## Volume per atom and band gap of crystals of space group Pm, calculated values

We report the volume per atom and band gap of 8 crystals of space group Pm. Each value was calculated with AM05, as implemented in SIESTA. AM05 usually gives band gaps smaller than measured values.

<table>
<tr><th>crystal</th><th>volume per atom (Å³)</th><th>band gap (eV)</th></tr>
<tr><td>K2PNO6</td><td>17.72</td><td>2.94</td></tr>
<tr><td>Rb2PNO6</td><td>19.91</td><td>3.00</td></tr>
<tr><td>Na2PNO6</td><td>14.31</td><td>2.91</td></tr>
<tr><td>Pt4RuMoSi6</td><td>14.38</td><td>0.00</td></tr>
<tr><td>Cs2PNO6</td><td>22.86</td><td>3.04</td></tr>
<tr><td>NiPt3Si4</td><td>14.11</td><td>0.00</td></tr>
<tr><td>Ti3NiSi4</td><td>13.64</td><td>0.00</td></tr>
<tr><td>CoPt3Si4</td><td>13.94</td><td>0.00</td></tr>
</table>

The volume per atom mostly increases together with the band gap. The trend does not hold for Na2PNO6 and Pt4RuMoSi6. Although the band gap of Na2PNO6 is larger (2.91 eV compared with 0.00 eV), its volume per atom is smaller, at 14.31 Å³ against 14.38 Å³. Separating the 4 crystals that contain oxygen from the rest gives a mean band gap of 2.97 eV for this group and 0.00 eV for the remainder.